### Crystals that contain indium: calculated densities

We computed the densities of 11 crystals that contain indium with SevenNet-l3i5 in SevenNet 0.13.0. The values are listed below. The mean atomic mass in the table is not a result of the calculations. It follows directly from the chemical formula.

```
crystal             mean atomic mass (u)  density (g/cm³)
Sc3AlInN5 (Imm2)                   34.67              5.1
In6PtGe2O9 (Fm-3m)                 65.18              7.3
TbInAu2 (Heusler)                 166.92             12.8
In2SbAs (R3m)                     106.58              5.3
ScInO3 (P3m1)                      41.55              5.6
Al2In4Sb3N3 (Cm)                   76.71              5.9
ScInO3 (R32)                       41.55              5.5
Sc2AlInO6 (R3)                     32.77              4.8
Al2GaInN4 (I-4)                    36.82              5.1
Al5InWO12 (P1)                     32.92              5.5
InNi6SnBiSb (Pmm2)                 91.64              9.4
```

- Looking down the table, one sees that the density mostly follows the mean atomic mass: crystals with a higher mean atomic mass usually have a higher density.
- The trend does not hold for In2SbAs and In6PtGe2O9. Although In2SbAs has the higher mean atomic mass of the two (106.58 u against 65.18 u), its density is lower than that of In6PtGe2O9 (5.3 g/cm³ against 7.3 g/cm³).
- The lower density of In2SbAs comes from the room its atoms take up: the volume per atom is 33.09 Å³, while that of In6PtGe2O9 is 14.90 Å³. As density is mean atomic mass over volume per atom, this outweighs the heavier atoms of In2SbAs.

Not all of these crystals are necessarily possible to make. Calculations like these cannot settle that, and some are known only on paper.